The table lists 14 crystals that contain tungsten together with their volume per atom and formation energy. All values were calculated with PBE in the unnamed code.

| crystal | volume per atom (Å³) | formation energy (eV/atom) |
|---|---|---|
| ZrWO5 (Pmm2) | 14.021 | −2.530 |
| ZrW3O8 (P1) | 10.800 | −1.983 |
| ZrNbWN3 (I4mm) | 11.075 | −0.801 |
| TaV2WCN3 (P3m1) | 9.784 | −0.640 |
| TaWN2 (P-3m1) | 10.534 | −0.556 |
| Al2W3MoN6 (Cm) | 9.862 | −0.445 |
| W2CO (Cc) | 10.726 | −0.258 |
| NbAl10W (P312) | 15.899 | −0.195 |
| WN (P6_3/mmc) | 10.253 | −0.179 |
| WMoN (P2/m) | 12.156 | −0.167 |
| WMoSe6 (P4mm) | 37.724 | 0.106 |
| W2MoSe9 (Cmmm) | 32.811 | 0.135 |
| W2MoN3 (Immm) | 10.237 | 0.136 |
| MnZnW (Ama2) | 13.287 | 0.182 |

Sorting by the volume per atom does not put the formation energy in any clear order. The two quantities appear unrelated here. The largest volume per atom in the table belongs to WMoSe6, at 37.724 Å³. The smallest belongs to TaV2WCN3, at 9.784 Å³.

Two crystals can match in the volume per atom and still differ in the formation energy. For ZrW3O8 and W2CO the volumes per atom are 10.800 Å³ and 10.726 Å³. The formation energies are −1.983 eV/atom and −0.258 eV/atom. The mean volume per atom depends on the group. It is 10.557 Å³ for the 7 crystals that contain nitrogen. It is 19.324 Å³ for those that do not.